### Computed formation energy, mean nearest-neighbour distance and density for crystals of space group P-6m2

For 13 crystals of space group P-6m2, the table gives formation energy, mean nearest-neighbour distance and density as calculated with SevenNet-l3i5+D3(BJ) in SevenNet 0.13.0.

```
crystal    formation energy (eV/atom)  mean nearest-neighbour distance (Å)  density (g/cm³)
KSrCO3F                        -2.512                                1.837            2.999
ScGaIn2O6                      -2.173                                2.046            5.896
SiGeO4                         -2.130                                1.639            2.395
SnSiO4                         -1.972                                1.692            2.575
KCdCO3F                        -1.815                                1.778            3.818
WMoS4                          -0.988                                2.406            6.463
W2Se3S                         -0.666                                2.497            9.138
In2SeS                         -0.544                                2.592            5.034
GaInSe2                        -0.505                                2.557            5.220
Be2InN2Cl                      -0.501                                1.947            4.997
InAlN2                         -0.400                                2.057            5.604
AlB5As6                         0.606                                2.067            3.924
AlB3As4                         0.627                                2.109            3.832
```

W2Se3S shows the highest density here (9.138 g/cm³), SiGeO4 the lowest (2.395 g/cm³). In most cases, the mean nearest-neighbour distance is larger where the density is higher. Against the trend, the mean nearest-neighbour distance of ScGaIn2O6 (2.046 Å) is smaller than that of In2SeS (2.592 Å), even though the density of ScGaIn2O6 is higher, 5.896 g/cm³ against 5.034 g/cm³. Likewise, WMoS4 has a higher density than GaInSe2 (6.463 g/cm³ vs. 5.220 g/cm³), and still the mean nearest-neighbour distance of WMoS4, 2.406 Å, is smaller than that of GaInSe2, 2.557 Å. With a density of 5.034 g/cm³ and 4.997 g/cm³, In2SeS and Be2InN2Cl are close, but their mean nearest-neighbour distance differs clearly, 2.592 Å against 1.947 Å.